Lattice parameter a, minimum direct gap and effective hole mass for a set of crystals of space group R3m

In this exercise we examine 10 crystals of space group R3m. The table reports their lattice parameter a, minimum direct gap and effective hole mass, each calculated with PBE+D3 as implemented in SIESTA.

| crystal | a (Å) | minimum direct gap (eV) | hole mass (mₑ) |
|---|---|---|---|
| MgHgTeSe | 4.44 | 0.52 | 0.147 |
| BaCaBr2F2 | 4.17 | 5.01 | 1.792 |
| MgHgS2 | 4.13 | 0.93 | 0.299 |
| MgZnSe2 | 4.13 | 1.80 | 0.336 |
| Ga2In3AsP4 | 4.12 | 0.41 | 0.109 |
| NaAgBrCl | 4.10 | 2.56 | 1.219 |
| SnPbP2 | 4.09 | 0.59 | 0.414 |
| MgZn4Se5 | 4.07 | 1.54 | 0.295 |
| Al3InAs2P2 | 4.05 | 1.68 | 0.262 |
| Al5As3P2 | 3.98 | 2.20 | 0.286 |

In most cases, the crystals whose minimum direct gap is larger are also those whose effective hole mass is larger. One exception is Al5As3P2. Its minimum direct gap of 2.20 eV exceeds the 0.59 eV of SnPbP2, while its effective hole mass, at 0.286 mₑ, is smaller than that of SnPbP2, at 0.414 mₑ. The effective hole mass ranges from 0.109 mₑ for Ga2In3AsP4 to 1.792 mₑ for BaCaBr2F2.